What follows is a table of 10 crystals of space group F-43m together with their elastic constant C44 and volume per atom. The values are not measured but calculated, using MACE-MPA-0 as implemented in MACE.

| crystal | C44 (GPa) | volume per atom (Å³) |
|---|---|---|
| LuZnAlPd | 14.55 | 17.6 |
| InCo4AuSe8 | 33.45 | 20.1 |
| Li2InCu | 40.57 | 16.0 |
| Zn4TeO7 | 49.97 | 13.8 |
| AlCu2Ag | 64.72 | 14.1 |
| MnGaNiPt | 79.39 | 13.8 |
| ZnGa4CdO8 | 87.61 | 11.4 |
| TiAl4W | 90.01 | 15.1 |
| TaCo4W | 93.40 | 12.4 |
| AlCu2Ru | 107.87 | 12.8 |

The elastic constant C44 broadly moves against the volume per atom, so that crystals whose volume per atom is larger tend to have an elastic constant C44 that is lower. The tendency does not hold everywhere. Compared with Zn4TeO7, TiAl4W has the larger volume per atom (15.1 Å³ against 13.8 Å³) but an elastic constant C44 that is higher, 90.01 GPa against 49.97 GPa. AlCu2Ru and ZnGa4CdO8 form another such case. The volume per atom of AlCu2Ru (12.8 Å³) is larger than that of ZnGa4CdO8 (11.4 Å³), and still the elastic constant C44 of AlCu2Ru is higher, at 107.87 GPa compared with 87.61 GPa.